Young's modulus and transverse speed of sound computed for crystals that contain copper

The table lists the Young's modulus and transverse speed of sound of 12 crystals that contain copper, calculated with PET-OMAD-S in UPET.

```
crystal	structure	Young's modulus (GPa)	transverse speed of sound (km/s)
ZrAlCu2	Heusler	105.47	2.36
Y3ScCu4	Im-3m	91.20	2.39
Cu2AgSn	Pm	89.24	1.85
HfCu	CsCl type	87.70	1.61
CuSe2	Pa-3	62.89	1.86
CuSbS2	R-3m	60.70	1.95
Ga2CuAgSe4	P1	51.27	1.83
CdCu2SnTeSe3	Aem2	50.57	1.78
CuAgHgSnS4	I-4	44.13	1.66
CdCu2SnSe4	Ama2	41.40	1.61
In7Cu2Ag2Au	P2	27.12	1.01
Cu3AgBr4	Pm-3m	26.84	1.20
```

Y3ScCu4 has the highest transverse speed of sound in the table, 2.39 km/s, and In7Cu2Ag2Au has the lowest transverse speed of sound, 1.01 km/s. Crystals with a higher Young's modulus mostly have a higher transverse speed of sound as well. HfCu and Ga2CuAgSe4 go against this tendency. HfCu has the higher Young's modulus (87.70 GPa against 51.27 GPa), yet its transverse speed of sound is lower: 1.61 km/s against 1.83 km/s. Likewise, the transverse speed of sound of Cu2AgSn is lower than that of CuSbS2 (1.85 km/s against 1.95 km/s), even though Cu2AgSn has the higher Young's modulus, 89.24 GPa against 60.70 GPa. For the 5 entries that contain silver, the mean transverse speed of sound comes to 1.51 km/s. The other entries average 1.94 km/s.